**Values of density of states near the Fermi level and maximum atomic spin moment for crystals of two elements**

The table lists the density of states near the Fermi level and maximum atomic spin moment of 12 crystals of two elements, calculated with PBEsol in Quantum ESPRESSO 7.5. The mean atomic mass is not a result of the calculations but follows from the formula.

```
crystal	DOS within 0.2 eV of the Fermi level (states/eV per atom)	max. spin moment of an atom (μB)	mean atomic mass (u)
MnNi3 (I4/mmm)	1.27	2.923	57.8
MnO (P4_2/mmc)	0.52	2.756	35.5
Fe3Pd (Cu3Au type)	1.07	2.728	68.5
FeNi3 (P2/m)	1.08	2.646	58.0
Fe5Ni3 (C222)	0.85	2.596	56.9
FeNi2 (I4/mmm)	0.81	2.596	57.7
MnSi (zinc blende)	0.62	2.504	41.5
MnW (Cmmm)	0.87	1.462	119.4
Fe2O3 (R-3c)	0.79	0.864	31.9
VS2 (Pnnm)	0.53	0.822	38.4
Ni2Pd (CdI2 type)	1.65	0.786	74.6
TiTa2 (cubic Laves)	2.00	0.475	136.6
```

Of the crystals listed, MnNi3 has the largest maximum atomic spin moment, at 2.923 μB, and TiTa2 the smallest maximum atomic spin moment, at 0.475 μB. No evident pattern links the mean atomic mass to the maximum atomic spin moment among these crystals.